**Calculated maximum atomic spin moment, degree of spin polarisation near the Fermi level and density of states near the Fermi level of crystals that contain manganese**

Listed below are the calculated maximum atomic spin moment, degree of spin polarisation near the Fermi level and density of states near the Fermi level of 18 crystals that contain manganese. The calculations were done with PBEsol in SIESTA. The mean atomic mass in the table is not a result of the calculations. It follows directly from the chemical formula.

| crystal | structure | max. spin moment of an atom (μB) | degree of spin polarisation (%) | mean atomic mass (u) | DOS within 0.2 eV of the Fermi level (states/eV per atom) |
|---|---|---|---|---|---|
| Mn3As | Pm-3n | 1.2 | 49.73 | 59.93 | 1.504 |
| Mn2ZnAl | P4/mmm | 2.6 | 48.72 | 50.56 | 0.683 |
| NbMnSi | P-62m | 0.7 | 40.35 | 58.64 | 0.691 |
| Mn3Zn4Fe | P4/mmm | 2.9 | 39.68 | 60.27 | 0.631 |
| YMnSi | P4/nmm | 1.9 | 39.18 | 57.31 | 0.776 |
| MnCu2Sn | Ama2 | 2.9 | 32.41 | 75.19 | 0.700 |
| Mn2FeCu4Pt | Pmm2 | 3.6 | 29.59 | 76.87 | 0.577 |
| Mn3Hg2O5 | I4/mmm | 4.2 | 27.39 | 64.60 | 0.345 |
| MnPt3 | Cu3Au type | 3.7 | 26.32 | 160.04 | 0.802 |
| MnNi5 | Cmmm | 3.1 | 23.75 | 58.07 | 1.152 |
| MnCdSb2S2 | Pm | 2.9 | 23.70 | 79.16 | 0.471 |
| MnPt5 | Cmmm | 3.8 | 22.12 | 171.72 | 1.045 |
| SrMnSi | P4/nmm | 2.1 | 21.30 | 56.88 | 0.673 |
| MnZn3 | P6_3/mmc | 3.0 | 18.93 | 62.77 | 0.413 |
| Mn3ZnN | Pm-3m | 1.3 | 16.25 | 48.84 | 0.777 |
| Mn2GaB | Pmn2_1 | 2.1 | 13.04 | 47.60 | 0.562 |
| VMnP2 | P-3m1 | 1.5 | 6.94 | 41.96 | 0.711 |
| ZrMnAu | C2/m | 3.2 | 2.97 | 114.38 | 0.791 |

Among the crystals in the table, Mn3As has the highest density of states near the Fermi level (1.504 states/eV per atom) and Mn3Hg2O5 has the lowest density of states near the Fermi level (0.345 states/eV per atom). We find no clear connection between the density of states near the Fermi level and the maximum atomic spin moment for these crystals.